**Calculated values of density, Fermi velocity and bulk modulus: crystals of three elements**

Listed here are 8 crystals of three elements together with their density, Fermi velocity and bulk modulus, as calculated in CP2K at the PBE level. PBE usually gives volumes slightly larger than measured, and so densities slightly too low.

```json
[
  {"crystal": "LiInSe (P4/mmm)", "density (g/cm³)": 4.3, "mean Fermi velocity (×10⁵ m/s)": 6.79, "bulk modulus (GPa)": 24.2},
  {"crystal": "GePb2C (R3m)", "density (g/cm³)": 7.8, "mean Fermi velocity (×10⁵ m/s)": 5.62, "bulk modulus (GPa)": 47.4},
  {"crystal": "LiInO (P4/mmm)", "density (g/cm³)": 5.5, "mean Fermi velocity (×10⁵ m/s)": 7.41, "bulk modulus (GPa)": 66.4},
  {"crystal": "GaCuSi (half-Heusler)", "density (g/cm³)": 5.4, "mean Fermi velocity (×10⁵ m/s)": 9.14, "bulk modulus (GPa)": 84.0},
  {"crystal": "ZrZn2In (P4/mmm)", "density (g/cm³)": 7.5, "mean Fermi velocity (×10⁵ m/s)": 5.97, "bulk modulus (GPa)": 90.2},
  {"crystal": "ZrZn2Al (P4/mmm)", "density (g/cm³)": 6.1, "mean Fermi velocity (×10⁵ m/s)": 6.06, "bulk modulus (GPa)": 98.8},
  {"crystal": "Al2CuRh (P2/m)", "density (g/cm³)": 6.5, "mean Fermi velocity (×10⁵ m/s)": 6.84, "bulk modulus (GPa)": 141.1},
  {"crystal": "Al2NiRh (P4/mmm)", "density (g/cm³)": 6.9, "mean Fermi velocity (×10⁵ m/s)": 4.55, "bulk modulus (GPa)": 172.8}
]
```

GaCuSi has the highest Fermi velocity in the table, at 9.14 ×10⁵ m/s, while Al2NiRh has the lowest, at 4.55 ×10⁵ m/s. The density and the Fermi velocity tend to move in opposite directions across the table. Compare LiInO and LiInSe: the Fermi velocity is higher for LiInO (7.41 ×10⁵ m/s as opposed to 6.79 ×10⁵ m/s), yet the density of LiInO is higher, at 5.5 g/cm³ against 4.3 g/cm³. LiInSe and Al2CuRh have almost the same Fermi velocity (6.79 ×10⁵ m/s and 6.84 ×10⁵ m/s) but clearly different values of density (4.3 g/cm³ and 6.5 g/cm³).